Computed lattice parameter c and Poisson's ratio across crystals with the wurtzite structure

Below are the lattice parameter c and Poisson's ratio for 9 crystals with the wurtzite structure, calculated with PET-OMat-S as implemented in UPET.

| crystal | c (Å) | Poisson's ratio |
|---|---|---|
| GaN | 5.24 | 0.221 |
| AlSb | 7.22 | 0.251 |
| CdTe | 7.67 | 0.325 |
| AlN | 5.01 | 0.233 |
| SiC | 5.07 | 0.156 |
| TaN | 6.06 | 0.479 |
| InN | 5.79 | 0.298 |
| BN | 4.22 | 0.113 |
| GeSn | 7.20 | 0.250 |

Looking at the Poisson's ratio, the extremes are TaN at 0.479 and BN at 0.113. On the whole, a higher Poisson's ratio goes along with a larger lattice parameter c in this set. One pair that goes against the trend is TaN and AlSb. The Poisson's ratio is 0.479 for TaN and 0.251 for AlSb, while the lattice parameter c is 6.06 Å and 7.22 Å, so the lattice parameter c of TaN is smaller despite its higher Poisson's ratio. The same happens with InN and GeSn, where InN has a higher Poisson's ratio of 0.298 against 0.250 for GeSn and still ends up with a smaller lattice parameter c, 5.79 Å as opposed to 7.20 Å.